# Crystals that contain oxygen and their calculated density of states near the Fermi level and volume per atom

Calculations with r2SCAN in VASP provide the density of states near the Fermi level and volume per atom of the 16 crystals that contain oxygen compiled below.

| crystal | DOS within 0.2 eV of the Fermi level (states/eV per atom) | volume per atom (Å³) |
|---|---|---|
| EuO (rock salt) | 1.227 | 15.973 |
| Sr2LaHfO6 (Fm-3m) | 0.710 | 16.249 |
| TiVO4 (I-4m2) | 0.527 | 11.091 |
| LaYTi2O6 (P4/mmm) | 0.411 | 11.856 |
| InCdCuO3 (P3m1) | 0.365 | 12.339 |
| Cu2PbO3 (Cmmm) | 0.323 | 13.679 |
| Ti2O (CdI2 type) | 0.321 | 12.150 |
| CaFeO2 (P4/mmm) | 0.278 | 11.924 |
| ZrNbSnPbO6 (Imm2) | 0.247 | 14.141 |
| Ba2CuWO6 (I4/mmm) | 0.244 | 13.545 |
| LuAl2GaO6 (P4/mmm) | 0.225 | 9.641 |
| FePbO2 (P4/mmm) | 0.221 | 14.085 |
| ReO3 (ReO3 type) | 0.213 | 13.350 |
| NaNbSnBiO6 (F-43m) | 0.168 | 14.314 |
| NaCaNbBiO6 (F-43m) | 0.164 | 14.127 |
| Sc2CuO4 (I4/mmm) | 0.088 | 10.652 |

With 1.227 states/eV per atom, EuO shows the highest density of states near the Fermi level of the crystals listed, whereas Sc2CuO4 shows the lowest density of states near the Fermi level, 0.088 states/eV per atom. Within the present data, the density of states near the Fermi level gives no clear indication of the volume per atom.